**Calculated ionisation energy and band gap for films that contain boron**

Values of ionisation energy and band gap for 8 films that contain boron. They were calculated in GPAW 26.7.0 with PBE. The crystal structures come from an earlier relaxation with PBEsol.

```
crystal         crystal structure   film  ionisation energy (eV)  band gap (eV)
BN(11-20)                wurtzite  6.4 Å                    6.47            3.6
AlGaB2N4(010)                  Cm  7.1 Å                    5.24            2.1
AlBN2(010)                 Pmc2_1  5.0 Å                    5.16            1.9
B2PN(11-20)                  P3m1  5.8 Å                    5.28            0.9
In2BAs3(11-20)               P3m1  8.0 Å                    4.79            0.7
AlB3As2P2(010)                 Cm  6.8 Å                    5.16            0.4
B2SbAs(11-20)                 R3m  7.1 Å                    4.96            0.3
InBP2(11-20)                  R3m  5.4 Å                    4.14            0.2
```

The band gap of BN(11-20) is 3.6 eV, the largest here. The band gap of InBP2(11-20) is 0.2 eV, the smallest here. The ionisation energy follows the band gap in most cases. A larger band gap tends to mean a higher ionisation energy. Compare AlGaB2N4(010) with B2PN(11-20). AlGaB2N4(010) has the larger band gap (2.1 eV against 0.9 eV), but its ionisation energy is lower (5.24 eV against 5.28 eV).